### Mean nearest-neighbour distance, band gap, density and formation energy of crystals of space group Cmc2_1

For 12 crystals of space group Cmc2_1 we have calculated the mean nearest-neighbour distance, band gap, density and formation energy with r2SCAN+D3(BJ), using the unnamed plane-wave code, and the results are collected in the following table.

```
crystal    mean nearest-neighbour distance (Å)  band gap (eV)  density (g/cm³)  formation energy (eV/atom)
Ge2As2O                                 2.0551            0.9             4.95                      −0.399
GaInSeS2                                2.3523            2.0             4.66                      −0.828
AlGaO3                                  1.8271            3.9             4.90                      −2.613
Al2InN3                                 1.9285            2.8             4.96                      −1.159
Ge2N2O                                  1.7817            3.5             4.61                      −0.686
AlHO2                                   1.4328            6.3             3.16                      −2.523
GaInO3                                  1.9094            2.2             6.27                      −1.920
B3Sb2P                                  2.0521            1.1             5.51                       0.081
PNF2                                    1.5453            6.6             2.57                      −1.948
Ag2SnSeS2                               2.4554            0.5             5.26                      −0.326
Ga2InN3                                 1.9773            1.4             6.56                      −0.504
AsNF2                                   1.7035            3.8             3.55                      −1.089
```

The highest density in the table belongs to Ga2InN3 (6.56 g/cm³), the lowest to PNF2 (2.57 g/cm³). On the whole, the band gap is smaller where the density is higher. This is a tendency, not a strict law.

Compare GaInO3 with Ge2As2O. The density is 6.27 g/cm³ for GaInO3 and 4.95 g/cm³ for Ge2As2O, so that of GaInO3 is higher. Even so, the band gap of GaInO3, 2.2 eV, is larger than that of Ge2As2O, 0.9 eV. For Ge2As2O the density is 4.95 g/cm³, for AlGaO3 it is 4.90 g/cm³, hardly different. The band gap of the two, 0.9 eV and 3.9 eV, differs clearly. Averaged over the 4 crystals that contain indium, the density comes to 5.61 g/cm³, compared with 4.31 g/cm³ for the rest.